**Volume per atom and maximum atomic spin moment of crystals of space group P-1**

Calculations with PBE+U in VASP give the volume per atom and maximum atomic spin moment of 14 crystals of space group P-1, collected in the table below. The mean atomic mass is not a result of the calculations. It follows directly from the chemical formula.

| crystal | mean atomic mass (u) | volume per atom (Å³) | max. spin moment of an atom (μB) |
|---|---|---|---|
| Mg7FeGe4O16 | 28 | 11.35 | 3.74 |
| SrV4O10 | 30 | 13.53 | 1.01 |
| CrSnB2O6 | 29 | 10.47 | 3.01 |
| Sr2CrCuF10 | 34 | 16.72 | 2.63 |
| Fe3WO6 | 45 | 11.98 | 3.74 |
| CaVB2O6 | 21 | 10.65 | 1.02 |
| Cs4MnGe2O7 | 60 | 23.65 | 4.57 |
| YFeNiO4 | 38 | 12.69 | 4.23 |
| La5MnOs3O16 | 63 | 13.28 | 4.53 |
| Sr2CrMoO6 | 42 | 12.53 | 2.84 |
| Na6FeB4O10 | 19 | 13.45 | 3.74 |
| V2MnP4O14 | 24 | 12.31 | 4.69 |
| TiNiBiO5 | 49 | 13.97 | 1.37 |
| Rb6FeGe2O8 | 50 | 21.35 | 3.72 |

Knowing the maximum atomic spin moment of a crystal here says little about its mean atomic mass.